# Calculated elastic constant C11, elastic constant C13 and Debye temperature of crystals of two elements

This table summarises the elastic constant C11, elastic constant C13 and Debye temperature of 8 crystals of two elements. Each value comes from a PET-OMat-S calculation run in UPET 0.3.1.

```
crystal  structure  C11 (GPa)  C13 (GPa)  elastic Debye temperature (K)
TaRu        P4/mmm      360.7        192                            283
Co4Pd       I4/mmm      302.2        128                            440
TaNi3       I4/mmm      300.6        176                            396
Fe3Pd2      I4/mmm      225.7        113                            316
LaRh5       P6/mmm      222.6        115                            309
Cu4Ag3      I4/mmm      135.2        107                            234
Al7Pt         R-3m      103.9         73                            279
TlSe        I4/mcm       29.7         11                            107
```

There is a broad tendency for a higher elastic constant C13 to go with a higher elastic constant C11. TaNi3 and Co4Pd go against this tendency. TaNi3 has the higher elastic constant C13 (176 GPa against 128 GPa), yet its elastic constant C11 is lower (300.6 GPa against 302.2 GPa). In terms of elastic constant C13, the extremes are TaRu (192 GPa) and TlSe (11 GPa).